**Computed volume per atom, lattice parameter c and density for a set of crystals with the wurtzite structure**

The following table lists 15 crystals with the wurtzite structure together with their volume per atom, lattice parameter c and density, values that were obtained from PET-OMAD-S calculations carried out in UPET 0.3.1. The mean atomic mass listed in the table is not a result of the calculations but follows directly from the chemical formula.

```
crystal  volume per atom (Å³)  c (Å)  mean atomic mass (u)  density (g/cm³)
IrSi                   18.582   6.01                 110.2              9.8
LuSe                   28.465   8.04                 127.0              7.4
GaBi                   31.635   7.37                 139.4              7.3
WN                     11.493   6.44                  98.9             14.3
CuI                    26.421   6.91                  95.2              6.0
MgO                    11.897   5.04                  20.2              2.8
InSi                   26.450   7.64                  71.5              4.5
BeO                     6.877   4.38                  12.5              3.0
BeS                    14.199   5.63                  20.5              2.4
ZnTe                   28.019   7.06                  96.5              5.7
SiPb                   29.519   7.20                 117.6              6.6
GePb                   31.671   7.37                 139.9              7.3
GeC                    11.894   5.30                  42.3              5.9
CdO                    16.180   5.67                  64.2              6.6
NbP                    18.774   7.93                  61.9              5.5
```

The largest lattice parameter c in the table is found for LuSe, namely 8.04 Å, and the smallest for BeO, namely 4.38 Å. As a rough tendency, rather than a strict rule, the volume per atom is larger for those crystals whose lattice parameter c is larger. NbP runs against this tendency: its lattice parameter c of 7.93 Å is larger than that of SiPb (7.20 Å), yet its volume per atom, 18.774 Å³, is smaller than the 29.519 Å³ found for SiPb. Taken as a group, the 3 crystals that contain oxygen show a mean lattice parameter c of 5.03 Å, compared with 6.91 Å for the others.